We report calculated Poisson's ratio and maximum zone-centre phonon frequency without LO shift for 12 crystals that contain tellurium. Calculations used LDA in SIESTA 5.4.2.

| crystal | Poisson's ratio | max. phonon at Γ, no LO shift (cm⁻¹) |
|---|---|---|
| ZnTe (rock salt) | 0.33 | 101.6 |
| BiSbTe2S (R3m) | 0.27 | 209.2 |
| InTe (R3m) | 0.27 | 213.1 |
| InCdAsTe (R3m) | 0.34 | 217.8 |
| In2TeSe (R3m) | 0.28 | 218.2 |
| LiYTe2 (R-3m) | 0.24 | 238.2 |
| WTe2 (P6_3/mmc) | 0.18 | 244.0 |
| GaTe (P6_3/mmc) | 0.25 | 293.5 |
| GaInTeSe (P-6m2) | 0.27 | 295.6 |
| MoTeSe (R3m) | 0.22 | 322.9 |
| Al2TeSe (P-6m2) | 0.26 | 458.3 |
| CuTeCN (P6_3mc) | 0.38 | 2156.5 |

No correlation between maximum zone-centre phonon frequency without LO shift and Poisson's ratio can be identified from these values. The maximum zone-centre phonon frequency without LO shift ranges from 101.6 cm⁻¹ for ZnTe to 2156.5 cm⁻¹ for CuTeCN.